Calculated formation energy, volume per atom, band gap on the k-point mesh and maximum atomic spin moment of crystals that contain tin

This page collects calculated formation energy, volume per atom, band gap on the k-point mesh and maximum atomic spin moment for 11 crystals that contain tin. The calculations used PBE+U as implemented in VASP 6.6.1. A gap below 0.1 eV counts as zero.

```
crystal               formation energy (eV/atom)  volume per atom (Å³)  gap on the k-point mesh (eV)  max. spin moment of an atom (μB)
Eu5NiSn3 (P6_3/mcm)                        -0.43                 32.09                           0.0                              6.75
EuNb6Cd2Sn4 (P6/mmm)                       -0.06                 22.15                           0.0                              6.71
CsCoSn3O8 (Cm)                             -1.90                 14.05                           1.0                              3.10
Sr3Eu2Sn2P6 (Pbam)                         -0.87                 27.05                           0.1                              6.72
NaFeSnO4 (Pmc2_1)                          -1.95                 11.71                           1.9                              4.30
Li5Mn5Sn2O12 (C2)                          -2.11                 10.61                           0.6                              4.60
Mn3SiSn3O8 (Cmc2_1)                        -1.87                 19.71                           0.7                              4.54
Co2Sn3O8 (R-3m)                            -1.44                 13.29                           0.0                              2.67
Ni4GeSnO8 (F-43m)                          -1.62                 10.89                           1.6                              1.78
Ca3Gd4Pt4Sn13 (P4/m)                       -0.67                 25.64                           0.0                              6.94
RbVSn3O9 (P-6c2)                           -1.95                 18.40                           1.6                              0.00
```

There is a general tendency for the volume per atom to be larger in crystals where the formation energy is higher. Compare Ni4GeSnO8 and RbVSn3O9: the formation energy of Ni4GeSnO8 is higher (-1.62 eV/atom against -1.95 eV/atom), while its volume per atom of 10.89 Å³ is smaller than the 18.40 Å³ of RbVSn3O9. Crystals that contain oxygen (7 of them) average 14.09 Å³ in volume per atom, compared with 26.73 Å³ for the remaining entries. At the two ends of the volume per atom range are Eu5NiSn3, with 32.09 Å³, and Li5Mn5Sn2O12, with 10.61 Å³.